For 12 crystals that contain calcium, the formation energy, density, mean nearest-neighbour distance and minimum direct gap were calculated with LDA using CP2K 2026.2. The values are given below.

| crystal | structure | formation energy (eV/atom) | density (g/cm³) | mean nearest-neighbour distance (Å) | minimum direct gap (eV) |
|---|---|---|---|---|---|
| Ca2SbI | R-3m | -1.49 | 4.248 | 3.10 | 1.429 |
| Ca2Ge | antifluorite | -0.63 | 2.861 | 3.07 | 0.472 |
| RbCaBr3 | cubic perovskite | -2.28 | 3.585 | 2.99 | 4.221 |
| Ca2BiCl | P3m1 | -1.53 | 4.109 | 2.85 | 0.942 |
| Ca2SbCl | P3m1 | -1.61 | 3.100 | 2.84 | 1.248 |
| CaMg2BiAs | P3m1 | -0.77 | 4.856 | 2.80 | 0.621 |
| Ca2AsCl | P3m1 | -1.78 | 2.806 | 2.79 | 1.641 |
| Ca2PCl | P3m1 | -1.77 | 2.257 | 2.76 | 1.870 |
| Ca3GeS | Imma | -1.19 | 2.755 | 2.73 | 0.558 |
| Ca3ZnO4 | R-3m | -2.81 | 4.268 | 2.28 | 3.531 |
| CaPbO3 | R-3 | -2.08 | 7.123 | 2.14 | 2.112 |
| CaCdC2O6 | R-3 | -2.03 | 3.949 | 1.49 | 4.428 |

Minimum direct gap and formation energy run roughly against each other: the crystals with a larger minimum direct gap mostly have a lower formation energy. A counterexample is given by CaCdC2O6 and Ca3ZnO4. Although CaCdC2O6 has the larger minimum direct gap (4.428 eV against 3.531 eV), a higher formation energy is obtained for it (-2.03 eV/atom against -2.81 eV/atom). In terms of minimum direct gap, CaCdC2O6 comes out on top with 4.428 eV, and Ca2Ge at the bottom with 0.472 eV. The mean minimum direct gap is 3.357 eV for the 3 crystals that contain oxygen and 1.445 eV for all others in the table. The series Ca2PCl 1.870 eV, Ca2AsCl 1.641 eV, Ca2SbCl 1.248 eV, Ca2BiCl 0.942 eV differs only in one element, taken from successive rows of the same group. The minimum direct gap falls steadily along it.